### Calculated mean nearest-neighbour distance and c-axis Drude plasma energy for crystals that contain ruthenium

I ran PBEsol calculations in GPAW 26.7.0 for 9 crystals that contain ruthenium, and the table gives their mean nearest-neighbour distance and c-axis Drude plasma energy.

| crystal | structure | mean nearest-neighbour distance (Å) | c-axis Drude plasma energy (eV) |
|---|---|---|---|
| HfRuN | P3m1 | 2.13 | 5.643 |
| BaRu2P2 | I4/mmm | 2.53 | 2.838 |
| IrRuSiGe | P4mm | 2.54 | 5.412 |
| NiRu | P4/mmm | 2.56 | 7.104 |
| AgRhRu2 | P3m1 | 2.63 | 5.107 |
| RhRu | P3m1 | 2.63 | 6.283 |
| Ti2RuMo | P4/mmm | 2.66 | 6.360 |
| TiAgIrRu | P3m1 | 2.68 | 3.244 |
| Pt3Ru | P4/mmm | 2.69 | 5.953 |

Knowing the mean nearest-neighbour distance of a crystal in this set says little about its c-axis Drude plasma energy.